## Formation energy and density of crystals that contain hydrogen

For this exercise I calculated the formation energy and density of 7 crystals that contain hydrogen with PBE+D4, running CP2K 2026.2, and collected the results in the table below.

```
crystal     structure  formation energy (eV/atom)  density (g/cm³)
LiAgH3            R3c                       0.015            4.217
LaH2           rutile                      −0.489            4.905
CuPH2O2          C2/m                      −0.701            3.080
Sr2HN            R-3m                      −0.709            4.039
AgPH2O2          C2/m                      −0.743            3.584
Rb2CaH2Cl2     P4/mmm                      −1.340            2.254
LiPH2O2          C2/m                      −1.386            1.601
```

No crystal in the table has a density above that of LaH2 (4.905 g/cm³) or below that of LiPH2O2 (1.601 g/cm³). As a rule, where the formation energy is higher, the density is higher too. Not every pair fits. The density of LiAgH3 is lower than that of LaH2 (4.217 g/cm³ against 4.905 g/cm³), although the formation energy of LiAgH3 is higher (0.015 eV/atom against −0.489 eV/atom).

These results do not show that every crystal here can be made, and a few exist only on paper.